This table covers isotopically pure lattice thermal conductivity at 300 K and mean nearest-neighbour distance for 6 crystals of three elements. The numbers come from calculations. They were run in UPET 0.3.1 with PET-OMat-S.

```
crystal     structure  lattice thermal conductivity at 300 K, single isotopes (W/(m K))  mean nearest-neighbour distance (Å)
Al2AsP          P-4m2                                                                53                               2.4177
ScGaN2           R-3m                                                                 8                               2.1901
LiMgN    half-Heusler                                                                20                               2.1681
LiGaO2       I4_1/amd                                                                 8                               1.9902
GeSnO4           Cmmm                                                                25                               1.9528
ZnGeN2          I-42d                                                                51                               1.9283
```

Compare the isotopically pure lattice thermal conductivity at 300 K with the mean nearest-neighbour distance. No clear pattern appears. The top value of the mean nearest-neighbour distance belongs to Al2AsP: 2.4177 Å. The bottom value belongs to ZnGeN2: 1.9283 Å.